Calculated maximum shift of a host atom and maximum atomic spin moment for hydrogen interstitials

Here are 9 hydrogen interstitials, each with its maximum shift of a host atom and maximum atomic spin moment as calculated by r2SCAN. The calculations were run in VASP 6.6.1.

```
crystal     crystal structure                            defect  max. shift of a host atom (Å)  max. spin moment of an atom (μB)
ZrMnF6                  Fm-3m  H interstitial, cell of 33 atoms                            0.0                             4.633
MgNiO2                   R-3m  H interstitial, cell of 29 atoms                            0.3                             1.643
TaVO5                    Pnma  H interstitial, cell of 29 atoms                            0.0                             0.374
Al2O3                    R-3c  H interstitial, cell of 41 atoms                            0.1                             0.372
Mg2As2O7                 C2/m  H interstitial, cell of 34 atoms                            0.3                             0.342
Ti2SnPb3O9               P4mm  H interstitial, cell of 31 atoms                            0.1                             0.257
BiAsO4                 P2_1/c  H interstitial, cell of 25 atoms                            0.5                             0.235
Al4As3P                 P-43m  H interstitial, cell of 33 atoms                            0.5                             0.201
Si3GeSn2N8                 Pm  H interstitial, cell of 29 atoms                            0.5                             0.156
```

- No crystal here exceeds the H interstitial in ZrMnF6 in maximum atomic spin moment, which reaches 4.633 μB, and none falls below the H interstitial in Si3GeSn2N8, at 0.156 μB.
- On the whole, the maximum atomic spin moment and the maximum shift of a host atom move in opposite directions: where the maximum atomic spin moment is larger, the maximum shift of a host atom is usually smaller.
- One exception is the H interstitial in MgNiO2. Its maximum atomic spin moment of 1.643 μB is larger than the 0.372 μB of the H interstitial in Al2O3, but its maximum shift of a host atom, at 0.3 Å, is larger than that of the H interstitial in Al2O3, at 0.1 Å.